We calculated the minimum direct gap, ionisation energy and electron affinity of 10 films with (110) faces with LDA as implemented in SIESTA, and the values are collected in the table. Structural relaxation had been carried out beforehand with PBEsol, and those structures were used without change.

\begin{tabular}{lrrrrr}
\hline
crystal & crystal structure & film & minimum direct gap (eV) & ionisation energy (eV) & electron affinity (eV) \\
\hline
C(110) & diamond & 5.0 Å, H-capped & 3.02 & 3.838 & 0.821 \\
NaSi2N3(110) & Cmc2\_1 & 4.8 Å & 3.32 & 4.331 & 1.324 \\
NaPN2(110) & I-42d & 7.0 Å & 2.99 & 5.357 & 2.535 \\
Y2Si2O7(110) & C2/m & 5.4 Å & 3.72 & 6.314 & 2.609 \\
MgF2(110) & rutile & 16.4 Å & 5.72 & 9.047 & 3.355 \\
InSb(110) & zinc blende & 11.5 Å & 0.61 & 4.619 & 4.023 \\
TaNO(110) & C2/m & 3.7 Å & 2.32 & 6.498 & 4.294 \\
SiGeO4(110) & C222\_1 & 15.0 Å & 4.19 & 8.464 & 4.341 \\
HfTiO4(110) & I4\_1/amd & 4.8 Å & 3.12 & 7.695 & 4.576 \\
MgV2O6(110) & C2/m & 9.8 Å & 2.46 & 7.625 & 5.199 \\
\hline
\end{tabular}

With 9.047 eV, MgF2(110) showed the highest ionisation energy of all entries. At the other end, the ionisation energy of C(110) was 3.838 eV. When the crystals were compared pairwise, the one with the larger electron affinity usually also had the higher ionisation energy. Compared with MgF2(110), MgV2O6(110) had a larger electron affinity (5.199 eV against 3.355 eV) but a lower ionisation energy (7.625 eV against 9.047 eV), contrary to the trend.